The formation energy, density and volume per atom of 10 crystals of space group R3m that contain arsenic were calculated with VASP 6.6.1 at the PBEsol level and are collected in the table. The mean atomic mass is not a calculated result but follows from the formula.

```
crystal       mean atomic mass (u)  formation energy (eV/atom)  density (g/cm³)  volume per atom (Å³)
FeAsO3                        35.8                      -1.144              4.5                13.092
Cu2SiGeAs2S2                  55.2                      -0.254              4.8                19.259
Al4Ga3As6N                    55.8                      -0.310              4.4                20.987
Al3In2As3P2                   59.7                      -0.348              4.2                23.860
Al2In2BAs5                    66.9                      -0.066              4.8                23.111
Ga6InAs7                      75.5                      -0.282              5.3                23.458
AlSb6As3P4                    79.0                       0.123              4.4                30.129
In8As4P3N                     82.8                      -0.097              5.4                25.312
Al2In3Sb4As                   96.0                      -0.087              5.1                31.106
Ga2In3Sb3As2                  99.9                      -0.069              5.6                29.833
```

At the top end, Al2In3Sb4As reaches a volume per atom of 31.106 Å³, and at the bottom end FeAsO3 has 13.092 Å³. Crystals with a larger volume per atom tend to have a higher mean atomic mass as well. One exception is Al3In2As3P2, whose volume per atom of 23.860 Å³ is larger than the 23.111 Å³ of Al2In2BAs5, whilst its mean atomic mass, 59.7 u, is lower than 66.9 u. Averaged over the 3 crystals that contain antimony, the volume per atom is 30.356 Å³. For the others it is 21.297 Å³.